I ran PET-MAD-S 1.6 calculations in UPET on 9 crystals of space group Imm2, and the table below collects their longitudinal speed of sound and volume per atom.

```
crystal,longitudinal speed of sound (km/s),volume per atom (Å³)
Hf2TiTaNbC5,6.672,11.45
Zr4NbC3N2,7.979,12.36
Si2Ge2SnC,5.992,19.09
Ga2InSb2As,4.003,28.73
AlGa4Sb5,4.056,29.04
Al3In2Sb5,4.055,31.56
Cd4HgTe4S,3.093,33.15
GaIn4Sb5,3.623,33.71
SrCaBi,3.366,36.19
```

As a rule, the volume per atom is smaller where the longitudinal speed of sound is higher, with some exceptions. Zr4NbC3N2 and Hf2TiTaNbC5 do not fit the tendency. With 7.979 km/s against 6.672 km/s, Zr4NbC3N2 has the higher longitudinal speed of sound, while its volume per atom of 12.36 Å³ is larger than the 11.45 Å³ of Hf2TiTaNbC5. The highest longitudinal speed of sound in the table belongs to Zr4NbC3N2, at 7.979 km/s, and the lowest to Cd4HgTe4S, at 3.093 km/s.